In CP2K, with PBE, the maximum gap near the Fermi level and distance to the site's neighbours were calculated for 10 point defects in crystals that contain aluminium, and the table reports the results.

```json
[
  {"crystal": "Al3GaSbAs2P", "crystal structure": "Pm", "defect": "Mg-doped, cell of 32 atoms", "max. gap near the Fermi level (eV)": 0.24, "mean distance to neighbours (Å)": 2.6430},
  {"crystal": "Al2SbAs", "crystal structure": "R3m", "defect": "Pb-doped, cell of 28 atoms", "max. gap near the Fermi level (eV)": 0.25, "mean distance to neighbours (Å)": 2.8843},
  {"crystal": "AlGa4As2P3", "crystal structure": "Imm2", "defect": "12.5% Ge", "max. gap near the Fermi level (eV)": 0.47, "mean distance to neighbours (Å)": 2.4781},
  {"crystal": "Al2GaInP4", "crystal structure": "Pm", "defect": "12.5% Ge", "max. gap near the Fermi level (eV)": 0.56, "mean distance to neighbours (Å)": 2.4963},
  {"crystal": "Al4AsP3", "crystal structure": "P-4m2", "defect": "25% Ge, +1.5% biaxial strain in the (001) plane", "max. gap near the Fermi level (eV)": 0.93, "mean distance to neighbours (Å)": 2.4637},
  {"crystal": "AlP", "crystal structure": "wurtzite", "defect": "12.5% Sn", "max. gap near the Fermi level (eV)": 1.10, "mean distance to neighbours (Å)": 2.5982},
  {"crystal": "ScAlCu2O4", "crystal structure": "P2/m", "defect": "12.5% Cd", "max. gap near the Fermi level (eV)": 1.14, "mean distance to neighbours (Å)": 2.1558},
  {"crystal": "ScAlN2", "crystal structure": "P4/mmm", "defect": "Ga-doped, +2% biaxial strain in the (001) plane, cell of 32 atoms", "max. gap near the Fermi level (eV)": 1.14, "mean distance to neighbours (Å)": 2.1503},
  {"crystal": "ScAlGa2N4", "crystal structure": "P-42m", "defect": "Pb-doped, cell of 32 atoms", "max. gap near the Fermi level (eV)": 1.27, "mean distance to neighbours (Å)": 2.3289},
  {"crystal": "Sc2Al3GaN6", "crystal structure": "Amm2", "defect": "16.7% C", "max. gap near the Fermi level (eV)": 1.38, "mean distance to neighbours (Å)": 2.1572}
]
```

Of all entries, Sc2Al3GaN6 with 16.7% C shows the largest maximum gap near the Fermi level and Mg-doped Al3GaSbAs2P the smallest, with 1.38 eV and 0.24 eV respectively. Taken over the whole table, a smaller maximum gap near the Fermi level is mostly found together with a larger distance to the site's neighbours. An exception is AlP with 12.5% Sn against AlGa4As2P3 with 12.5% Ge: AlP with 12.5% Sn has the larger distance to the site's neighbours of the two (2.5982 Å against 2.4781 Å), yet its maximum gap near the Fermi level of 1.10 eV is larger than that of AlGa4As2P3 with 12.5% Ge (0.47 eV).